## Minimum direct gaps for a set of crystals of three elements

Calculations with WC in ABINIT were carried out for 13 crystals of three elements, and the resulting minimum direct gaps are tabulated below. All structures used here had been relaxed beforehand, with HSE06. It should be kept in mind that the mean atomic mass depends only on the formula and is not a computed result.

| crystal | minimum direct gap (eV) | mean atomic mass (u) |
|---|---|---|
| InAlSb2 (P3m1) | 0.32 | 96 |
| KNbO3 (P4mm) | 2.50 | 36 |
| AuIrS2 (R-3m) | 1.32 | 113 |
| AlInP2 (P3m1) | 1.49 | 51 |
| SrCu2O2 (I4_1/amd) | 1.75 | 49 |
| Si2N2O (Cmc2_1) | 5.03 | 20 |
| SrSnO3 (Imma) | 1.90 | 51 |
| GaAgTe2 (I-42d) | 0.23 | 108 |
| AlInAs2 (P3m1) | 0.46 | 73 |
| BaZrN2 (P4/nmm) | 1.04 | 64 |
| GaCuS2 (R-3m) | 1.34 | 49 |
| Nb2MoO8 (Cmm2) | 1.85 | 37 |
| InAlN2 (P3m1) | 0.96 | 42 |

The minimum direct gap ranges from 0.23 eV for GaAgTe2 to 5.03 eV for Si2N2O. The minimum direct gap and the mean atomic mass are seen to move in opposite directions in most cases, so that crystals with a larger minimum direct gap tend to show a lower mean atomic mass.

An exception to this is found in AlInP2 and InAlN2. The minimum direct gap of AlInP2 is larger (1.49 eV against 0.96 eV), yet its mean atomic mass is higher, at 51 u compared with 42 u. Although the minimum direct gap is almost equal for AuIrS2 (1.32 eV) and GaCuS2 (1.34 eV), a clear difference in mean atomic mass is found, 113 u compared with 49 u.